# Calculated density, band gap and volume per atom for crystals that contain iodine

For 7 crystals that contain iodine, density, band gap and volume per atom were calculated with optB88-vdW using SIESTA and are tabulated below. The mean atomic mass requires no calculation, only the formula.

| crystal | structure | density (g/cm³) | band gap (eV) | mean atomic mass (u) | volume per atom (Å³) |
|---|---|---|---|---|---|
| AuPTeI | Pmc2_1 | 7.075 | 0.00 | 120.61 | 28.31 |
| Sr3SnI8 | P3m1 | 4.393 | 2.08 | 116.40 | 44.00 |
| MgHgI4 | P-4m2 | 5.005 | 1.83 | 122.08 | 40.51 |
| Ga2BiI | P-6m2 | 5.632 | 0.00 | 118.83 | 35.03 |
| Sr2IN | R-3m | 4.864 | 1.93 | 79.04 | 26.98 |
| Ge3SnI8 | P3m1 | 4.949 | 1.75 | 112.65 | 37.80 |
| AlIO | Pmmn | 4.702 | 1.88 | 56.63 | 20.00 |

Crystals with a higher density mostly have a smaller band gap. The trend does not hold for MgHgI4 and Ge3SnI8. MgHgI4 has the higher density, 5.005 g/cm³ against 4.949 g/cm³, but its band gap is larger, 1.83 eV against 1.75 eV.